# Results for crystals of space group P3m1: volume per atom and density of states near the Fermi level

In this round I calculated volume per atom and density of states near the Fermi level for 16 crystals of space group P3m1 using VASP with PBEsol, and I list the values here. Unlike the other columns, the mean atomic mass needs no calculation beyond the formula. Some of these crystals exist only on paper, and calculations of this kind cannot show whether each of them can be made.

| crystal | mean atomic mass (u) | volume per atom (Å³) | DOS within 0.2 eV of the Fermi level (states/eV per atom) |
|---|---|---|---|
| AuSnBi | 175 | 25.96 | 0.474 |
| AuPdSnBi | 158 | 22.33 | 0.421 |
| CuAgAu3Sn3 | 140 | 20.69 | 0.386 |
| CoPdPt | 120 | 13.57 | 1.054 |
| AuPdSiSb | 113 | 19.14 | 0.397 |
| HfTeO | 107 | 19.41 | 0.350 |
| Ga3BiSbP | 95 | 26.61 | 0.098 |
| ZnSiSb2 | 84 | 27.33 | 0.298 |
| Hf3Ti3C4 | 73 | 13.48 | 0.381 |
| Co2Ni2GeSn | 71 | 12.27 | 0.884 |
| V4MoAs4C | 61 | 13.56 | 0.477 |
| NiCu | 61 | 10.83 | 1.147 |
| Ti2NbAs2C | 58 | 14.61 | 0.653 |
| VMoC | 53 | 11.44 | 0.475 |
| V4WCN4 | 46 | 8.86 | 0.303 |
| Si2Ge3C3 | 39 | 14.35 | 0.266 |

The volume per atom ranges from 8.86 Å³ for V4WCN4 to 27.33 Å³ for ZnSiSb2. I see a general tendency for a higher mean atomic mass to go with a larger volume per atom. I note an exception in NiCu compared with Si2Ge3C3: its mean atomic mass is higher (61 u versus 39 u), while its volume per atom is smaller (10.83 Å³ versus 14.35 Å³). Among the crystals that contain bismuth, 3 in all, the volume per atom averages 24.97 Å³, against 15.35 Å³ for the others.